Density of states near the Fermi level and Fermi velocity for a set of crystals of two elements

This table holds calculated values of the density of states near the Fermi level and Fermi velocity for 11 crystals of two elements. All calculations used PBEsol and were run in Elk. All structures were first relaxed with PBE and then used as they were.

```
crystal    structure  DOS within 0.2 eV of the Fermi level (states/eV per atom)  mean Fermi velocity (×10⁵ m/s)
TiS      zinc blende                                                       1.38                             2.5
TiAl            R-3m                                                       1.11                             2.8
FeRh       CsCl type                                                       1.02                             3.0
ScPt3     Cu3Au type                                                       0.70                             3.8
VB              Cmcm                                                       0.31                             3.9
PtTe2      CdI2 type                                                       0.42                             5.4
BaSi2      CdI2 type                                                       0.33                             5.5
MnS        rock salt                                                       0.54                             5.5
RhTe2      CdI2 type                                                       0.56                             6.0
CoSi2       fluorite                                                       0.35                             7.4
GaP            I-4m2                                                       0.34                            11.8
```

The highest density of states near the Fermi level belongs to TiS, at 1.38 states/eV per atom. The lowest belongs to VB, at 0.31 states/eV per atom. As a rule, the Fermi velocity tends to be lower where the density of states near the Fermi level is higher. Compare RhTe2 and VB: RhTe2 has a higher density of states near the Fermi level, 0.56 states/eV per atom against 0.31 states/eV per atom, and still its Fermi velocity of 6.0 ×10⁵ m/s is higher than the 3.9 ×10⁵ m/s of VB.